For 14 crystals that contain mercury, the table gives the shear modulus and density as we calculate them with MACE-MPA-0, using MACE 0.3.16.

```
crystal,structure,shear modulus (GPa),density (g/cm³)
Li4Mg3Hg,Im-3m,14.71,3.2
KHgAs3O6,R3,4.27,4.1
MgZnHgS3,P3m1,20.20,4.6
Zn4HgS5,I-4m2,26.98,4.8
Mg3Hg3Se5S,P31m,15.42,5.4
Mg5HgO6,Cmmm,75.92,5.4
Cu2HgSnSe2S2,Fmm2,17.94,5.9
Zn3Hg2Se4S,R3m,19.10,6.1
Zn4Hg4Se3S5,Cm,19.34,6.1
CuHgTeS,P-4m2,8.03,6.7
HgCdTe2,P4/mmm,15.90,8.0
Zr4CoHg,I422,20.05,8.4
LaHg,CsCl type,14.85,9.4
LuVHg,I4mm,28.94,11.2
```

We find no clear link between density and shear modulus here. The shear modulus is highest for Mg5HgO6, at 75.92 GPa, and lowest for KHgAs3O6, at 4.27 GPa.